**Comparison of crystals of space group P31m that contain sulfur by density, electronic permittivity, static permittivity and birefringence**

Runs with PBEsol in VASP 6.6.1 give the density, electronic permittivity, static permittivity and birefringence of 6 crystals of space group P31m that contain sulfur shown below.

```
crystal	density (g/cm³)	electronic relative permittivity	static relative permittivity	birefringence, extraordinary less ordinary index
Mg2Zn3CdS6	3.589	5.4	8	0.005
Mg6SeS5	2.309	4.2	7	0.032
Mg5CdS6	2.579	4.4	7	0.024
Zn6Se5S	5.185	7.0	10	0.023
Mg5ZnS6	2.390	4.4	7	0.025
MgZn5S6	3.803	5.6	9	0.021
```

Crystals with a higher electronic permittivity tend to have a higher density as well. The density is highest for Zn6Se5S, at 5.185 g/cm³, and lowest for Mg6SeS5, at 2.309 g/cm³.